The maximum atomic spin moment and density of states near the Fermi level shown below for 15 crystals that contain palladium were calculated with WC, with every run done in FLEUR. The structures were not relaxed with the method used for these calculations. They come from an earlier relaxation with PBE.

\begin{tabular}{lrrr}
\hline
crystal & structure & max. spin moment of an atom (μB) & DOS within 0.2 eV of the Fermi level (states/eV per atom) \\
\hline
Ti6PdPt & P4/mmm & 0.569 & 1.627 \\
Ni3Pd & P-6m2 & 0.763 & 2.116 \\
Ni2PdPt & Pmmm & 0.778 & 1.544 \\
Ni3Pd5 & Cmm2 & 0.927 & 1.645 \\
CoNi2Pd & I4/mmm & 1.898 & 1.333 \\
Co4PdPt & R-3m & 1.909 & 1.144 \\
Co2PdPt & Pmmm & 1.937 & 1.226 \\
CoPdPt & P3m1 & 2.034 & 1.111 \\
Fe2Ni2PdIr3 & Pmm2 & 2.918 & 1.057 \\
Fe2PdPt & Pmmm & 2.990 & 0.680 \\
Fe3Co2Pd5 & C2/m & 3.036 & 0.909 \\
FePd3 & Cu3Au type & 3.286 & 0.847 \\
MnFeNiPd & Pmmm & 3.449 & 1.037 \\
MnFePd6 & P4/mmm & 3.840 & 0.748 \\
MnPdSb & half-Heusler & 3.900 & 0.312 \\
\hline
\end{tabular}

On the whole, the larger the maximum atomic spin moment, the lower the density of states near the Fermi level. MnFeNiPd goes against the trend when set beside Fe2PdPt. Its maximum atomic spin moment is larger, 3.449 μB against 2.990 μB, while its density of states near the Fermi level is higher, 1.037 states/eV per atom against 0.680 states/eV per atom. The density of states near the Fermi level ranges from 0.312 states/eV per atom for MnPdSb to 2.116 states/eV per atom for Ni3Pd.